# Crystals that contain nitrogen: calculated shear modulus, band gap, bulk modulus and minimum optical phonon frequency

We calculate the shear modulus, band gap, bulk modulus and minimum optical phonon frequency of 7 crystals that contain nitrogen with LDA in VASP, and the table below gives the results.

```
crystal	structure	shear modulus (GPa)	band gap (eV)	bulk modulus (GPa)	min. optical phonon at Γ (cm⁻¹)
AlBSbN	R3m	60.03	0.00	121	77.2
YAlIn2N4	P2/m	107.39	0.46	183	-98.1
Y2Al3GaN6	P3m1	114.52	0.51	220	75.5
Si3Ge3N8	C2	125.39	3.17	239	181.6
RhRu3N	Pm-3m	165.24	0.00	338	-173.6
WMoN2	Pmm2	176.27	0.00	406	118.1
CrWMo2N4	P-3m1	241.49	0.00	406	109.9
```

The 3 crystals that contain aluminium have a mean bulk modulus of 175 GPa, the others one of 347 GPa. Crystals with a higher shear modulus mostly have a higher bulk modulus as well.

Negative values in the phonon table stand for imaginary frequencies. They tell us that this form of the structure is not stable. The results say nothing about whether all of these crystals can be made. Some of them exist only on paper.